This table gathers the effective electron mass and volume per atom of 14 crystals of three elements, all computed at the LDA level with VASP.

```json
[
  {"crystal": "Si2GeN4 (Pm)", "electron mass (mₑ)": 0.423, "volume per atom (Å³)": 10.90},
  {"crystal": "Mg2Zn3O5 (Cm)", "electron mass (mₑ)": 0.248, "volume per atom (Å³)": 11.45},
  {"crystal": "HfGe5N8 (I-4)", "electron mass (mₑ)": 0.246, "volume per atom (Å³)": 11.71},
  {"crystal": "MgHfO3 (P4mm)", "electron mass (mₑ)": 0.394, "volume per atom (Å³)": 13.11},
  {"crystal": "NaLaO2 (R-3m)", "electron mass (mₑ)": 0.455, "volume per atom (Å³)": 15.27},
  {"crystal": "TaGaO4 (C2)", "electron mass (mₑ)": 0.784, "volume per atom (Å³)": 15.35},
  {"crystal": "TaGaO4 (P3_121)", "electron mass (mₑ)": 0.672, "volume per atom (Å³)": 16.90},
  {"crystal": "HfWO5 (I4mm)", "electron mass (mₑ)": 0.425, "volume per atom (Å³)": 18.88},
  {"crystal": "CsNa5S6 (Amm2)", "electron mass (mₑ)": 0.349, "volume per atom (Å³)": 23.60},
  {"crystal": "SrCaS2 (R-3m)", "electron mass (mₑ)": 0.382, "volume per atom (Å³)": 23.71},
  {"crystal": "Zn4Te3Se (P-43m)", "electron mass (mₑ)": 0.088, "volume per atom (Å³)": 25.69},
  {"crystal": "GaAlSb2 (Ima2)", "electron mass (mₑ)": 0.041, "volume per atom (Å³)": 28.31},
  {"crystal": "KMgSb (P4/nmm)", "electron mass (mₑ)": 0.274, "volume per atom (Å³)": 29.91},
  {"crystal": "KYTe2 (R-3m)", "electron mass (mₑ)": 0.426, "volume per atom (Å³)": 32.97}
]
```

The largest volume per atom in the table belongs to KYTe2 (32.97 Å³), the smallest to Si2GeN4 (10.90 Å³). In this table, the volume per atom and the effective electron mass show no clear relation to each other. NaLaO2 and TaGaO4 (C2) have nearly the same volume per atom, 15.27 Å³ and 15.35 Å³, but clearly different effective electron masses: 0.455 mₑ and 0.784 mₑ.